Crystals of space group Pmc2_1 compared by volume per atom and minimum optical phonon frequency

For 12 crystals of space group Pmc2_1, the volume per atom and minimum optical phonon frequency were calculated with PET-OMAD-S, using UPET. The results are collected in the table that follows.

| crystal | volume per atom (Å³) | min. optical phonon at Γ (cm⁻¹) |
|---|---|---|
| ZrNbSi2 | 16.13 | 142.8 |
| ZrVSi2 | 15.19 | 142.2 |
| ScNbSi2 | 15.99 | 139.2 |
| SrTiSi2 | 21.54 | 114.8 |
| ZrTaSi2 | 16.03 | 111.9 |
| AlGaPN | 14.99 | 101.8 |
| Pd2SiGe | 15.17 | 92.0 |
| ScInN2 | 14.78 | 77.0 |
| NiPtSi2 | 13.33 | 74.5 |
| VPt2Si3 | 14.08 | 59.9 |
| PtIrSi2 | 14.48 | 55.6 |
| PdPtSiGe | 15.33 | 43.1 |

Crystals with a higher minimum optical phonon frequency tend, on the whole, to have a larger volume per atom as well. The tendency does not hold everywhere. For ScInN2, the minimum optical phonon frequency is 77.0 cm⁻¹, above the 43.1 cm⁻¹ of PdPtSiGe, but the volume per atom of ScInN2, 14.78 Å³, is smaller than that of PdPtSiGe, 15.33 Å³. Of all the entries, ZrNbSi2 shows the highest minimum optical phonon frequency and PdPtSiGe the lowest: 142.8 cm⁻¹ against 43.1 cm⁻¹. A mean minimum optical phonon frequency of 58.3 cm⁻¹ is found for the 4 entries that contain platinum, compared with 115.2 cm⁻¹ for the rest.